Computed values for crystals that contain boron: densities of states near the Fermi level

Calculated with HSE06 in VASP 6.6.1, the densities of states near the Fermi level of 12 crystals that contain boron are set out below. Before these calculations, the crystal structures were relaxed with r2SCAN. Mean atomic masses are taken from the formulae and do not come from the calculations.

```
crystal           mean atomic mass (u)  DOS within 0.2 eV of the Fermi level (states/eV per atom)
Al3B2As2N3 (R3m)                    29                                                       0.10
BP (NiAs type)                      21                                                       0.20
In3BP2N2 (P-4m2)                    56                                                       0.06
AlB3SbN3 (Cm)                       28                                                       0.08
TaB2 (R-3m)                         68                                                       0.09
VWB2 (Amm2)                         64                                                       0.32
BaIr2B2 (I4/mmm)                   109                                                       0.16
AlBSbAs (R3m)                       59                                                       0.08
NbB2 (R-3m)                         38                                                       0.10
TiVB2 (Amm2)                        30                                                       0.33
InBPN (Pmc2_1)                      43                                                       0.03
CrB2 (P6/mmm)                       25                                                       0.16
```

Within this set of crystals, the density of states near the Fermi level cannot be read off from the mean atomic mass. Averaged over the 4 crystals that contain nitrogen, the density of states near the Fermi level is 0.07 states/eV per atom. For the others the mean is 0.18 states/eV per atom.